## Table of band gap and volume per atom for crystals that contain gallium

This table reports the band gap and volume per atom of 16 crystals that contain gallium, calculated with r2SCAN using the unnamed plane-wave code.

| crystal | structure | band gap (eV) | volume per atom (Å³) |
|---|---|---|---|
| Ca3Ga8 | Immm | 0.000 | 21.2 |
| BaGa2 | P4/nmm | 0.000 | 28.1 |
| Ga3P2N | P3m1 | 0.000 | 17.2 |
| YGaN2 | P-4m2 | 0.795 | 14.6 |
| GaInN2 | Cm | 0.814 | 13.4 |
| Al2GaSb3 | Imm2 | 1.075 | 29.3 |
| Ga3InN4 | P3m1 | 1.087 | 12.4 |
| HfTiGaCuO6 | R3 | 1.203 | 10.7 |
| ZnGaAsS | R3m | 1.491 | 21.3 |
| Zn3GaInO6 | R3m | 1.557 | 11.7 |
| YSc2Ga2InN6 | Cm | 1.778 | 11.6 |
| Al3Ga2P5 | C2 | 1.916 | 20.4 |
| ScAl2Ga3N6 | P3m1 | 3.061 | 11.5 |
| LuGaO3 | R3 | 3.740 | 11.9 |
| MgZnAl2Ga2O8 | Imm2 | 4.310 | 9.9 |
| Al4Ga4Si3GeO20 | P1 | 4.466 | 11.3 |

For Zn3GaInO6 and LuGaO3, the volume per atom is nearly identical (11.7 Å³ and 11.9 Å³), whereas the band gap differs markedly (1.557 eV and 3.740 eV). Crystals with a larger volume per atom tend to have a smaller band gap.

Compared with HfTiGaCuO6, LuGaO3 has a larger volume per atom (11.9 Å³ vs. 10.7 Å³) and still a larger band gap (3.740 eV vs. 1.203 eV), contrary to the trend. Averaged over the 5 entries that contain oxygen, the band gap is 3.055 eV, whereas the remaining crystals average 1.092 eV.